# Results for crystals that contain gallium: volumes per atom

The following 18 crystals that contain gallium were calculated with PBEsol in Quantum ESPRESSO 7.5. The table gives their volumes per atom. Unlike the other columns, the mean atomic mass follows from the formula alone.

```
crystal       structure  mean atomic mass (u)  volume per atom (Å³)
TaGa3        Cu3Au type                  97.5                15.673
GaIn3As3P          Pmm2                  83.7                26.079
Ga2InAs3           Imm2                  79.8                24.421
AlGaIn2As3P        Pmm2                  72.8                24.638
Ga4SbAs2P            Pm                  72.7                23.442
GaIn3P4            P3m1                  67.3                24.002
Ga4SbAsP2            Cm                  67.2                22.607
GaAlAs2            P2/m                  61.6                23.364
NbGaSe2O2          Cmmm                  58.8                16.235
K2GaAuCl6         Fm-3m                  55.8                24.992
Mn3Ga2Co3N2        Pmmm                  50.9                10.138
Ga2InN3          P6_3mc                  49.4                12.676
Al2Ga2InP5        I-4m2                  46.3                21.212
Ga3AlN4           Pm-3m                  36.5                 9.149
GaAsO4           P3_121                  34.8                13.769
NaGaO2           Pna2_1                  31.2                13.252
LiGaO2         P4_12_12                  27.2                11.166
Al3GaO6             R32                  24.7                 8.877
```

The mean atomic mass mostly increases along with the volume per atom, with some exceptions. One exception is K2GaAuCl6 compared with TaGa3. Its volume per atom of 24.992 Å³ exceeds the 15.673 Å³ of TaGa3, while its mean atomic mass of 55.8 u is lower than the 97.5 u of TaGa3. The 3 crystals that contain nitrogen have a mean volume per atom of 10.654 Å³, against 19.582 Å³ for the others. The largest and smallest values of volume per atom are found for GaIn3As3P (26.079 Å³) and Al3GaO6 (8.877 Å³) respectively.